### Calculated maximum zone-centre phonon frequency without LO shift, mean nearest-neighbour distance and electronic permittivity for crystals that contain selenium

For 6 crystals that contain selenium, I give the maximum zone-centre phonon frequency without LO shift, mean nearest-neighbour distance and electronic permittivity below. These are calculated values, obtained with LDA as implemented in the unnamed plane-wave code.

| crystal | structure | max. phonon at Γ, no LO shift (cm⁻¹) | mean nearest-neighbour distance (Å) | electronic relative permittivity |
|---|---|---|---|---|
| Mg6TeSe3S2 | P3m1 | 383.6 | 2.501 | 4.832 |
| Mg2HgSeS2 | Cm | 359.8 | 2.453 | 5.794 |
| MgZnSe2 | P-4m2 | 312.1 | 2.453 | 6.021 |
| WSe2 | P6_3/mmc | 310.1 | 2.510 | 12.898 |
| Y2Se3 | P-3m1 | 211.8 | 2.798 | 9.266 |
| MgSe | rock salt | 196.5 | 2.696 | 6.710 |

Where the electronic permittivity is higher, the maximum zone-centre phonon frequency without LO shift is usually lower. WSe2 and MgSe do not fit the tendency. With 12.898 against 6.710, WSe2 has the higher electronic permittivity, while its maximum zone-centre phonon frequency without LO shift of 310.1 cm⁻¹ is higher than the 196.5 cm⁻¹ of MgSe. Of all entries, WSe2 shows the highest electronic permittivity, 12.898. At the other end is Mg6TeSe3S2, with 4.832.